I ran TPSS calculations in Quantum ESPRESSO 7.5 for 6 crystals of the CsCl type, and the table gives the resulting Fermi velocities. The crystal structures had been relaxed with PBEsol before these calculations. The mean atomic mass requires no calculation beyond the formula itself.

```
crystal  mean atomic mass (u)  mean Fermi velocity (×10⁵ m/s)
AlNi                     42.8                           7.580
AlRu                     64.0                           5.614
AlRh                     64.9                           5.866
NbRu                     97.0                           3.509
AlIr                    109.6                           4.710
TaRu                    141.0                           3.529
```

Of the crystals listed, AlNi has the highest Fermi velocity, at 7.580 ×10⁵ m/s, while NbRu has the lowest, at 3.509 ×10⁵ m/s. There is a general tendency for the mean atomic mass to be lower in crystals whose Fermi velocity is higher, with some departures. An exception is AlRh: its Fermi velocity (5.866 ×10⁵ m/s) is higher than that of AlRu (5.614 ×10⁵ m/s), yet its mean atomic mass (64.9 u) is higher than that of AlRu (64.0 u). With Fermi velocities of 3.509 ×10⁵ m/s and 3.529 ×10⁵ m/s, NbRu and TaRu hardly differ in this respect, whereas their mean atomic masses of 97.0 u and 141.0 u do.